## Calculated band gap and effective electron mass of crystals of space group Cm that contain oxygen

Below are 6 crystals of space group Cm that contain oxygen with their band gap and effective electron mass, all calculated with revPBE using VASP 6.6.1. Before these calculations, the crystal structures were relaxed with PBEsol.

| crystal | band gap (eV) | electron mass (mₑ) |
|---|---|---|
| Sc2SiGeO7 | 4.6 | 2.40 |
| Al2SiGeO7 | 3.8 | 0.46 |
| Ga2SiGeO7 | 3.2 | 0.33 |
| In2SiGeO7 | 2.7 | 0.31 |
| Sc2Zn2AlInO8 | 2.1 | 0.30 |
| GaInO3 | 1.3 | 0.19 |

Sorted by effective electron mass, the crystals stand in exactly the same order as sorted by band gap. Across Al2SiGeO7 0.46 mₑ, Ga2SiGeO7 0.33 mₑ, In2SiGeO7 0.31 mₑ, where one element moves down its group, the effective electron mass drops step by step. At 2.40 mₑ, the effective electron mass of Sc2SiGeO7 is the largest. At 0.19 mₑ, that of GaInO3 is the smallest. Band gaps calculated with revPBE are usually smaller than measured ones.